The table lists the effective electron mass and effective hole mass of 13 crystals of space group Cm, calculated with PBE in VASP 6.6.1. Relaxation of the structures had been carried out beforehand with PBEsol. Mean atomic masses were determined from the formulae and are not outputs of the calculations.

\begin{tabular}{lrrr}
\hline
crystal & electron mass (mₑ) & hole mass (mₑ) & mean atomic mass (u) \\
\hline
Al2Ga2As3P & 0.093 & 0.2 & 56.14 \\
Zn3Cd3Te2Se3S & 0.087 & 0.2 & 88.13 \\
Zn3Cd3TeSe3S2 & 0.096 & 0.3 & 80.17 \\
Zn3Cd3SeS5 & 0.140 & 0.4 & 64.39 \\
InBN2 & 0.198 & 0.4 & 38.41 \\
ZrSiC2 & 0.610 & 0.5 & 35.83 \\
Y4Sc2GaInN8 & 0.315 & 0.6 & 46.38 \\
Y2ScInN4 & 0.374 & 0.6 & 49.20 \\
Sc3AlBN5 & 0.550 & 0.6 & 24.27 \\
Al4GaIn2BN8 & 0.246 & 0.7 & 33.13 \\
AlInS3 & 0.186 & 1.0 & 47.60 \\
AlGaIn2S6 & 0.172 & 1.0 & 51.87 \\
NbVMn2O7 & 2.059 & 1.2 & 33.25 \\
\hline
\end{tabular}

The effective electron mass is largest for NbVMn2O7, with 2.059 mₑ, and smallest for Zn3Cd3Te2Se3S, with 0.087 mₑ. The effective electron mass and the mean atomic mass tend to move in opposite directions, a larger effective electron mass usually being accompanied by a lower mean atomic mass. An exception is seen for Y2ScInN4 and InBN2: Y2ScInN4 has the larger effective electron mass of the two (0.374 mₑ against 0.198 mₑ), yet its mean atomic mass is higher (49.20 u against 38.41 u).